# Table of electron affinity and band gap for films that contain magnesium

This table holds 10 films that contain magnesium. Its columns give the electron affinity and band gap. All values came from HSE06@PBE calculations in GPAW 26.7.0. The crystal structures had been relaxed with PBE before these calculations.

```
crystal          crystal structure    film  electron affinity (eV)  band gap (eV)
Mg3ZnO4(100)                I4/mmm   4.3 Å                    2.40          3.903
Mg2ZnO3(100)                  C2/m  12.8 Å                    2.43          4.141
MgF2(100)                   rutile   4.7 Å                    2.70          8.574
CaMgC4(010)                     Cm   5.5 Å                    2.94          3.675
Mg2CdHgTe4(010)                 Cm   4.7 Å                    3.28          2.763
MgHgS2(11-20)                  R3m   4.1 Å                    3.36          3.507
MgCdTe2(11-20)                P3m1   9.3 Å                    3.44          2.673
MgWO4(001)                    P2/c  10.0 Å                    3.55          5.380
MgZnO2(010)                   C2/m   7.6 Å                    3.78          2.447
Mg2PBr(11-20)                  R3m  12.7 Å                    3.87          1.728
```

We saw a tendency in the table. Where the band gap was larger, the electron affinity was mostly smaller. Compare MgWO4(001) with CaMgC4(010). The band gap of MgWO4(001) was 5.380 eV, that of CaMgC4(010) was 3.675 eV. The electron affinity came to 3.55 eV and 2.94 eV. So the electron affinity of MgWO4(001) was larger, against the tendency. The electron affinity was largest for Mg2PBr(11-20) (3.87 eV) and smallest for Mg3ZnO4(100) (2.40 eV).